## Computed densities of states near the Fermi level for a set of crystals of three elements

For 9 crystals of three elements, the table reports densities of states near the Fermi level as obtained from calculations with r2SCAN-L. These calculations were carried out in VASP 6.6.1. Before these calculations, all structures had been relaxed with r2SCAN. The mean atomic mass requires no calculation beyond the formula of each crystal.

```
crystal,mean atomic mass (u),DOS within 0.2 eV of the Fermi level (states/eV per atom)
ZrTiGe (I4/mmm),70.57,0.70
BaZn3Ga (I4mm),80.64,0.57
Ag3SbTe4 (C2/m),119.47,0.43
SrZn3Ga (I4mm),70.70,0.43
Zr2AlSb3 (P-4m2),95.79,0.36
Zr2GaSb3 (P-4m2),102.91,0.36
AgPtBi2 (P-3m1),180.23,0.36
Ti3C2N (P-3m1),30.27,0.24
Zr3C2N (P-3m1),51.95,0.18
```

Within this table, the mean atomic mass and the density of states near the Fermi level show no evident correlation.